# On the density and volume per atom of crystals of space group Cc

The table below lists the density and volume per atom of 13 crystals of space group Cc, as calculated with PET-OMAD-S+D3(BJ) in UPET. The column of mean atomic mass followed from the formula alone and was not part of the calculated results.

```
crystal,density (g/cm³),mean atomic mass (u),volume per atom (Å³)
Al2S3,2.5,30.03,20.140
PNO,2.8,20.33,12.271
ZnP2O6,3.2,24.81,12.894
ZnSiS3,3.3,37.93,19.254
AsNO,3.9,34.98,14.708
Mg2CdSe3,4.3,66.32,25.910
Si3Ge3N8,4.3,29.59,11.301
Zn3AlGaN4,4.7,38.76,13.839
AlAgSeS,4.8,61.47,21.473
Zn3GaBN4,5.1,36.97,12.043
Ge2SiN4,5.2,32.77,10.556
Cd3Se2S,5.6,87.87,26.119
TaNb3P4,8.1,72.95,15.014
```

The volume per atom and the mean atomic mass generally rose together: a larger volume per atom mostly went with a higher mean atomic mass. Compared with Zn3AlGaN4, Al2S3 had a larger volume per atom, 20.140 Å³ against 13.839 Å³, and yet a lower mean atomic mass, 30.03 u against 38.76 u, contrary to the tendency. The volume per atom ranged from 10.556 Å³ for Ge2SiN4 to 26.119 Å³ for Cd3Se2S. Averaged over the 3 crystals that contain selenium, the volume per atom was 24.501 Å³, and over the remaining ones 14.202 Å³.